Computed values for crystals that contain cobalt: net spin moments per atom

Calculated with LDA (VWN) in FLEUR MaX-R8.1, the net spin moments per atom of 13 crystals that contain cobalt are set out below. Before these calculations, the crystal structures were relaxed with r2SCAN. Unlike the other values, the mean atomic mass is fixed by the formula and was not calculated.

\begin{tabular}{lrrr}
\hline
crystal & structure & net moment per atom (μB) & mean atomic mass (u) \\
\hline
CoPt3 & Cu3Au type & 0.688 & 161 \\
Co2NiPt5 & I4/mmm & 0.765 & 144 \\
CoAu3Sn4 & P2/m & 0.024 & 141 \\
CoNiPt2 & P4/mmm & 0.844 & 127 \\
Co3Au3Sn2 & R-3m & 0.445 & 126 \\
Ti2Co3Pt3 & R-3m & 0.328 & 107 \\
CoCu2Sn & Heusler & 0.193 & 76 \\
Co2Ni5Pt & I4/mmm & 0.879 & 76 \\
CdCo2Ge & Heusler & 0.057 & 76 \\
Co6NiRh & Pmm2 & 1.353 & 64 \\
CoNi3 & Cu3Au type & 0.892 & 59 \\
CdCoO2 & P4/mmm & 0.748 & 51 \\
CoCuPd2O4 & P2/m & 0.118 & 50 \\
\hline
\end{tabular}

There is no evident connection here between net spin moment per atom and mean atomic mass. The largest net spin moment per atom in the table belongs to Co6NiRh, at 1.353 μB, and the smallest to CoAu3Sn4, at 0.024 μB.